For 10 crystals that contain gallium, the table gives the minimum direct gaps that SIESTA 5.4.2 yields at the PBE+D3 level. The structures come from a prior relaxation with PBE+D3(BJ). The mean atomic mass does not come from the calculations but follows from the formula.

```
crystal,structure,mean atomic mass (u),minimum direct gap (eV)
Ga6In2Se5S3,P3m1,71,0.818
GaIn7TeSe7,P3m1,97,0.184
AlGaTe2,P3m1,88,1.091
GaIn3Te4,Cm,116,0.154
Ga3InS4,P3m1,57,1.254
Ga3InTe4,P3m1,104,0.312
Ga8Te3Se3S2,Pm,78,0.590
GaInSeS,R3m,74,0.827
GaInSeS,P3m1,74,0.724
Ga8Se7S,P3m1,71,0.896
```

A larger minimum direct gap tends to go with a lower mean atomic mass in this set. AlGaTe2 and Ga6In2Se5S3 run against this tendency: AlGaTe2 has the larger minimum direct gap of the two (1.091 eV against 0.818 eV), yet its mean atomic mass, 88 u, is higher than that of Ga6In2Se5S3, 71 u.